For this table I ran VASP 6.6.1 with LDA on 11 crystals of space group Cmmm that contain tungsten and took their formation energy, density and mean nearest-neighbour distance from the output. Keep in mind that a calculation like this does not show whether each crystal can be made, and a few exist only on paper.

```
crystal,formation energy (eV/atom),density (g/cm³),mean nearest-neighbour distance (Å)
TiV2WO8,-2.8188,6.4,1.9149
TaNbW2S8,-0.8476,6.6,2.3654
CrWSi4,-0.4089,7.7,2.5196
TaNbW2Se8,-0.4108,8.2,2.4840
NbWO4,-2.6113,8.5,1.9805
Hf2TiWO8,-3.3024,8.7,1.9828
TaNbW2O8,-2.6331,9.5,1.9863
Hf2TaWO8,-3.1696,10.0,2.0187
Zr2W,0.1188,10.7,2.7894
IrWO4,-1.7596,11.3,1.9584
Hf2W,0.1244,16.3,2.7887
```

There is a loose tendency for crystals with a larger mean nearest-neighbour distance to have a higher formation energy too. One case that goes against this is Hf2TaWO8 and IrWO4: Hf2TaWO8 has the larger mean nearest-neighbour distance of the two (2.0187 Å against 1.9584 Å), yet its formation energy of −3.1696 eV/atom is lower than the −1.7596 eV/atom of IrWO4. Zr2W comes out on top in mean nearest-neighbour distance at 2.7894 Å, while TiV2WO8 sits at the bottom with 1.9149 Å. Hf2TiWO8 and IrWO4 have nearly the same mean nearest-neighbour distance (1.9828 Å and 1.9584 Å), but their formation energies differ clearly: −3.3024 eV/atom and −1.7596 eV/atom. When only one element is replaced by the next one down its group, I see the mean nearest-neighbour distance increase each time: TaNbW2O8 1.9863 Å, TaNbW2S8 2.3654 Å, TaNbW2Se8 2.4840 Å.